For 11 crystals of space group P3m1 that contain carbon, the table gives the longitudinal speed of sound, elastic constant C12 and elastic constant C13. These values come from calculations with MACE-MPA-0, carried out in MACE.

| crystal | longitudinal speed of sound (km/s) | C12 (GPa) | C13 (GPa) |
|---|---|---|---|
| ZrMoCN | 7.0 | 138.6 | 169.3 |
| TiMoC | 7.3 | 189.3 | 168.7 |
| AlWMoC | 5.8 | 165.8 | 136.8 |
| TaV4CN4 | 7.3 | 188.0 | 180.7 |
| GeSnPbC | 3.3 | 54.4 | 44.5 |
| Ge11C | 4.7 | 45.0 | 35.3 |
| ZrHf2C2N | 6.9 | 152.0 | 150.0 |
| Hf2NbSiC4 | 5.0 | 113.7 | 109.8 |
| TiNb2GeC4 | 6.0 | 139.4 | 150.2 |
| TaNbC2 | 7.0 | 261.8 | 228.8 |
| SiGePbC | 3.7 | 47.9 | 38.9 |

There is a tendency here: where the elastic constant C13 is higher, the longitudinal speed of sound is mostly higher as well. One exception is GeSnPbC compared with Ge11C. Although the elastic constant C13 of GeSnPbC is higher, at 44.5 GPa against 35.3 GPa, its longitudinal speed of sound of 3.3 km/s is lower than the 4.7 km/s of Ge11C. The mean longitudinal speed of sound is 4.4 km/s for the 4 crystals that contain germanium and 6.6 km/s for all the others. These results say nothing about whether every crystal here can be made, and some of them exist only on paper.